**Mean nearest-neighbour distance and maximum zone-centre phonon frequency without LO shift of crystals of space group P6_3/mmc**

We run MACE-MPA-0 calculations in MACE on 10 crystals of space group P6_3/mmc and collect their mean nearest-neighbour distance and maximum zone-centre phonon frequency without LO shift in the table below.

| crystal | mean nearest-neighbour distance (Å) | max. phonon at Γ, no LO shift (cm⁻¹) |
|---|---|---|
| BaZrSe3 | 2.89 | 232.5 |
| TiAg3 | 2.89 | 187.9 |
| LaZnPt2 | 2.78 | 219.7 |
| Li3Bi | 2.76 | 367.9 |
| InCoCu | 2.56 | 217.7 |
| CoIrGe | 2.48 | 266.1 |
| Nb2GaC | 2.36 | 508.7 |
| Zn4Ga2O7 | 1.99 | 608.7 |
| LiGaO2 | 1.85 | 863.9 |
| KMgBO3 | 1.74 | 1112.3 |

Of all these crystals, TiAg3 shows the lowest maximum zone-centre phonon frequency without LO shift at 187.9 cm⁻¹, while KMgBO3 reaches 1112.3 cm⁻¹, the highest maximum zone-centre phonon frequency without LO shift here. Mean nearest-neighbour distance and maximum zone-centre phonon frequency without LO shift tend to pull in opposite directions here: a larger mean nearest-neighbour distance usually comes with a lower maximum zone-centre phonon frequency without LO shift. BaZrSe3 breaks this: its mean nearest-neighbour distance is 2.89 Å against 2.56 Å for InCoCu, so it has the larger mean nearest-neighbour distance, yet its maximum zone-centre phonon frequency without LO shift of 232.5 cm⁻¹ is higher than the 217.7 cm⁻¹ of InCoCu.